In the table below, 6 films with (11-20) faces are listed together with their work function and surface energy, which were calculated with PBE using CP2K.

```
crystal         crystal structure    film  work function (eV)  surface energy (J/m²)
TlBi2(11-20)               P6/mmm  11.5 Å                 3.8                  0.185
SiGeC(11-20)                 P3m1   6.7 Å                 4.4                  0.826
TaNb3N4(11-20)              P-6m2   7.4 Å                 4.0                  2.572
Nb3VN4(11-20)               P-6m2   4.4 Å                 3.7                  2.759
ZrHfCN(11-20)                P3m1   4.8 Å                 3.4                  2.830
Nb3VC2(11-20)                P3m1   6.2 Å                 3.3                  2.960
```

For most entries, a larger work function is accompanied by a lower surface energy. This does not hold for SiGeC(11-20) and TlBi2(11-20). The work function of SiGeC(11-20) is larger (4.4 eV against 3.8 eV), but its surface energy is higher (0.826 J/m² against 0.185 J/m²). The 3 crystals that contain niobium have a mean surface energy of 2.764 J/m², the others one of 1.280 J/m².